### A table of ionisation energy, electron affinity and band gap for films that contain gallium

Here we present ionisation energy, electron affinity and band gap for 14 films that contain gallium, all calculated with r2SCAN in VASP 6.6.1.

<table>
<tr><th>crystal</th><th>crystal structure</th><th>film</th><th>ionisation energy (eV)</th><th>electron affinity (eV)</th><th>band gap (eV)</th></tr>
<tr><td>GaInAg2Se4(100)</td><td>I-4</td><td>9.0 Å</td><td>5.8</td><td>4.9</td><td>0.9</td></tr>
<tr><td>Al2GaAsP2(11-20)</td><td>P3m1</td><td>5.9 Å</td><td>5.7</td><td>5.0</td><td>0.7</td></tr>
<tr><td>Al3GaP2N2(11-20)</td><td>P3m1</td><td>5.2 Å</td><td>5.6</td><td>4.0</td><td>1.7</td></tr>
<tr><td>AlGa2In2P5(010)</td><td>Cm</td><td>6.0 Å</td><td>5.6</td><td>4.8</td><td>0.8</td></tr>
<tr><td>Ga2PN(11-20)</td><td>P3m1</td><td>5.3 Å</td><td>5.6</td><td>4.3</td><td>1.3</td></tr>
<tr><td>Al2GaInSb2P2(010)</td><td>Cm</td><td>4.1 Å</td><td>5.5</td><td>3.6</td><td>1.9</td></tr>
<tr><td>Al3GaIn2As3P3(010)</td><td>Cm</td><td>12.1 Å</td><td>5.5</td><td>4.0</td><td>1.5</td></tr>
<tr><td>Ga2AsP(11-20)</td><td>R3m</td><td>5.9 Å</td><td>5.4</td><td>4.9</td><td>0.6</td></tr>
<tr><td>Ga3InAs2P2(010)</td><td>Cm</td><td>8.0 Å</td><td>5.4</td><td>3.9</td><td>1.4</td></tr>
<tr><td>GaInSb2(11-20)</td><td>R3m</td><td>4.5 Å</td><td>5.0</td><td>3.8</td><td>1.3</td></tr>
<tr><td>Ga2InSbAs2(100)</td><td>Imm2</td><td>6.3 Å</td><td>5.0</td><td>4.5</td><td>0.5</td></tr>
<tr><td>Ga4BSb2As3(11-20)</td><td>R3m</td><td>8.0 Å</td><td>4.9</td><td>4.2</td><td>0.8</td></tr>
<tr><td>Sc5GaN6(010)</td><td>C2/m</td><td>9.4 Å</td><td>3.7</td><td>2.4</td><td>1.3</td></tr>
<tr><td>Sc2GaN3(100)</td><td>Cmc2_1</td><td>10.7 Å</td><td>3.1</td><td>1.7</td><td>1.4</td></tr>
</table>

In this set, the band gap spans 0.5 eV (Ga2InSbAs2(100)) to 1.9 eV (Al2GaInSb2P2(010)). The band gap and the electron affinity broadly move in opposite directions: where the band gap is larger, the electron affinity is mostly smaller. Compare Al3GaP2N2(11-20) and Sc5GaN6(010): the band gap is larger for Al3GaP2N2(11-20) (1.7 eV against 1.3 eV), while the electron affinity of Al3GaP2N2(11-20) is larger (4.0 eV against 2.4 eV). The mean band gap comes to 0.9 eV across the 6 crystals that contain arsenic, and to 1.3 eV across the others.